**Comparing band gaps across crystals that contain gallium**

To get a feel for how such data can be read, we start from a table of 8 crystals that contain gallium. Their band gaps were calculated with RPBE in GPAW 26.7.0. For these calculations we started from crystal structures that had been relaxed with PBE. The values of mean atomic mass are not outcomes of the calculations but follow from the formula of each crystal.

| crystal | structure | band gap (eV) | mean atomic mass (u) |
|---|---|---|---|
| Hf4AlGa | I422 | 0.00 | 135 |
| Ga4Bi3P | P-43m | 0.00 | 117 |
| MnGa4 | Im-3m | 0.00 | 67 |
| GaInS3 | R3c | 0.25 | 56 |
| GaInO3 | R3c | 1.60 | 47 |
| VGaC2 | P3m1 | 0.48 | 36 |
| ScGaN2 | R-3m | 1.51 | 36 |
| Al4GaP5 | I-4 | 1.73 | 33 |

As a rule of thumb for this table, a larger band gap mostly comes with a lower mean atomic mass, even if not every pair of crystals follows it. Not every pair follows the trend, however. GaInO3 has a larger band gap than VGaC2, with 1.60 eV compared with 0.48 eV, but its mean atomic mass of 47 u is higher than the 36 u of VGaC2.

With RPBE, the calculated band gaps are usually somewhat below the measured ones.